**Calculated formation energy, volume per atom and maximum atomic spin moment of crystals that contain cadmium**

This table lists the formation energy, volume per atom and maximum atomic spin moment of 15 crystals that contain cadmium. All values were calculated with PBE+U in VASP 6.6.1.

```
crystal      structure  formation energy (eV/atom)  volume per atom (Å³)  max. spin moment of an atom (μB)
MgCdNiF6         P-31c                       -2.89                 12.85                               1.8
Na2CrCdF7         Ima2                       -2.88                 15.03                               2.9
Ba3V2CdO9        P-3m1                       -2.68                 13.84                               0.0
K4CdNi3F12        R-3m                       -2.66                 15.55                               1.8
Rb3CdNi2F9      P4/mmm                       -2.65                 15.58                               1.9
LiCdCoF6          C2/c                       -2.54                 12.48                               3.3
GdCdBrO2        P2_1/m                       -2.48                 22.64                               6.8
NaCdNiF6         P-31c                       -2.37                 13.44                               2.3
Al2CdFe2O7        C2/c                       -2.34                 13.49                               4.2
Al2CdCo2O7        C2/c                       -2.15                 13.05                               3.0
Gd4CdCoS8        F-43m                       -1.78                 25.30                               6.9
Cd2CoGeO5         P2_1                       -1.62                 13.47                               2.7
EuZnCd4          P-62m                       -0.21                 24.17                               6.8
GdCd2Ni4        I4/mcm                       -0.11                 16.63                               6.9
EuNb6Cd2Sn4     P6/mmm                       -0.06                 22.15                               6.7
```

As a rule, the formation energy is higher where the maximum atomic spin moment is larger. This is a tendency, not a strict law. GdCdBrO2 and Cd2CoGeO5 go against this tendency. GdCdBrO2 has the larger maximum atomic spin moment of the two (6.8 μB against 2.7 μB), yet its formation energy (-2.48 eV/atom) is lower than that of Cd2CoGeO5 (-1.62 eV/atom). A further exception is Gd4CdCoS8. Its maximum atomic spin moment is larger than that of EuNb6Cd2Sn4 (6.9 μB against 6.7 μB), but its formation energy is lower (-1.78 eV/atom against -0.06 eV/atom). Averaging the formation energy over the 6 crystals that contain fluorine gives -2.67 eV/atom. The same average over the other crystals gives -1.49 eV/atom. Some of the crystals listed exist only on paper. Calculations like these do not show which of them can be made.